Each row gives one of 9 crystals of space group Fm-3m, with the elastic constant C44, phonon-limited resistivity at 300 K, maximum zone-centre phonon frequency without LO shift and Debye temperature calculated with PBEsol in the unnamed code.

| crystal | C44 (GPa) | resistivity from phonons at 300 K (μΩ cm) | max. phonon at Γ, no LO shift (cm⁻¹) | elastic Debye temperature (K) |
|---|---|---|---|---|
| CuAu7 | 39.98 | 3.7 | 169.1 | 162.7 |
| GaCu7 | 94.28 | 3.6 | 255.2 | 382.4 |
| Cu7Au | 86.62 | 2.8 | 261.3 | 334.7 |
| InPd7 | 81.29 | 13.7 | 226.2 | 292.4 |
| Ni6Cu2C | 93.47 | 6.9 | 685.4 | 450.8 |
| AlIr7 | 257.28 | 8.8 | 269.5 | 438.5 |
| Sc6In2O | 58.17 | 48.8 | 425.3 | 379.8 |
| Mg2Sc6O | 58.31 | 65.5 | 380.4 | 455.1 |
| Pt7Sn | 67.74 | 23.1 | 192.7 | 233.3 |

The highest Debye temperature is found for Mg2Sc6O and the lowest for CuAu7, with 455.1 K and 162.7 K. Crystals with a higher Debye temperature tend to have a higher maximum zone-centre phonon frequency without LO shift, though not in every case. One exception is AlIr7. It has a higher Debye temperature than Sc6In2O, 438.5 K against 379.8 K, but a lower maximum zone-centre phonon frequency without LO shift, 269.5 cm⁻¹ against 425.3 cm⁻¹. For Ni6Cu2C and Mg2Sc6O, the Debye temperature is close, at 450.8 K and 455.1 K. The maximum zone-centre phonon frequency without LO shift, at 685.4 cm⁻¹ and 380.4 cm⁻¹, is not.